For 9 point defects in crystals that contain indium I calculated the maximum shift of a host atom, outward shift of the neighbours and defect formation energy with PBE, using GPAW 26.7.0, and the following table sets out the results.

| crystal | crystal structure | defect | max. shift of a host atom (Å) | mean outward shift of neighbours (Å) | defect formation energy (eV) |
|---|---|---|---|---|---|
| AlInCdS4 | – | In-on-S antisite (next to 3 Al), sheet, cell of 28 atoms | 0.209 | 0.188 | 4.0 |
| ScAlInN3 | P3m1 | Al vacancy, cell of 23 atoms | 0.177 | 0.144 | 7.0 |
| GaInAs2 | P-4m2 | In-on-Ga antisite, cell of 32 atoms | 0.129 | 0.129 | 0.2 |
| GaIn3As4 | P-43m | As-on-Ga antisite, cell of 32 atoms | 0.104 | 0.104 | 1.7 |
| LiInSe2 | Pna2_1 | Li-on-In antisite, cell of 32 atoms | 0.078 | −0.049 | 1.9 |
| Ga3InSb2As2 | Amm2 | As-on-Sb antisite (next to 4 Ga), cell of 32 atoms | 0.130 | −0.121 | −0.2 |
| AlGaInAs3 | Imm2 | Ga-on-In antisite, cell of 30 atoms | 0.129 | −0.125 | −0.2 |
| GaInSbAs | R3m | Sb vacancy, cell of 27 atoms | 0.893 | −0.134 | 2.8 |
| GaInCu2S4 | I-4 | Ga-on-In antisite, cell of 32 atoms | 0.138 | −0.136 | −0.3 |

If we sort the table by defect formation energy, the Ga-on-In antisite in GaInCu2S4 comes at one end with −0.3 eV and the Al vacancy in ScAlInN3 at the other with 7.0 eV. If I compare two crystals from the table, the one with the larger outward shift of the neighbours more often than not has the higher defect formation energy. I would point to the In-on-Ga antisite in GaInAs2 and the Sb vacancy in GaInSbAs as a case that goes against this. Although the In-on-Ga antisite in GaInAs2 has the larger outward shift of the neighbours (0.129 Å, compared with −0.134 Å), its defect formation energy (0.2 eV) is lower than that of the Sb vacancy in GaInSbAs (2.8 eV).